This table covers 16 crystals of space group P6_3mc. For each it gives elastic constant C13 and bulk modulus, as calculated with PET-MAD-S 1.6+D3(BJ) using UPET.

```
crystal   C13 (GPa)  bulk modulus (GPa)
GaInSe2          11                30.3
In2SeS           13                31.4
Al2SeS           11                33.6
GaInS2           13                34.8
Ga2SeS           10                36.5
LaTeCl           30                45.6
WAsBr            17                49.9
MoPBr            16                53.9
CaAlBiO          30                56.4
CaAlSbO          35                62.4
CaAlAsO          44                76.3
CaAlPO           53                85.1
ZrSiC2          116               161.0
HfSiC2          108               166.5
Al3GaPN3         97               167.6
TiSiC2          124               186.7
```

The elastic constant C13 is highest for TiSiC2 (124 GPa) and lowest for Ga2SeS (10 GPa). The elastic constant C13 and the bulk modulus tend to go together. A higher elastic constant C13 usually comes with a higher bulk modulus. This does not hold for In2SeS and Ga2SeS. In2SeS has the higher elastic constant C13 of the two, 13 GPa against 10 GPa. Its bulk modulus of 31.4 GPa is lower than the 36.5 GPa of Ga2SeS. The mean elastic constant C13 is 116 GPa for the 3 crystals that contain silicon and 29 GPa for the rest. Going down the group in Al2SeS 11 GPa, Ga2SeS 10 GPa, In2SeS 13 GPa, the elastic constant C13 does not change in one direction throughout.